# Results: electron affinity and band gap for films that contain tellurium

This table holds the electron affinity and band gap of 8 films that contain tellurium, calculated with PBEsol in Quantum ESPRESSO.

| crystal | crystal structure | film | electron affinity (eV) | band gap (eV) |
|---|---|---|---|---|
| Hg2TeSe(11-20) | R3m | 6.7 Å | 4.4 | 0.65 |
| CdTe(110) | zinc blende | 18.4 Å | 4.1 | 1.09 |
| MgHg4Te5(100) | I-4m2 | 4.6 Å | 3.8 | 1.32 |
| SnPb4Te5(11-20) | R-3m | 4.5 Å | 3.7 | 0.94 |
| BeTe(110) | – | 12 Å, Te at the surface | 3.7 | 1.59 |
| ZnCd3Te4(010) | Cm | 9.0 Å | 3.6 | 1.74 |
| Zn3Te2S(11-20) | P3m1 | 8.3 Å | 3.6 | 1.81 |
| TeO2(001) | – | 9 Å, Te at the surface | 2.9 | 2.39 |

TeO2(001) has the largest band gap in the table, 2.39 eV, and Hg2TeSe(11-20) has the smallest band gap, 0.65 eV. As a rule in this table, a larger band gap goes together with a smaller electron affinity. An exception is MgHg4Te5(100): its band gap is larger than that of SnPb4Te5(11-20) (1.32 eV against 0.94 eV), yet its electron affinity is larger (3.8 eV against 3.7 eV).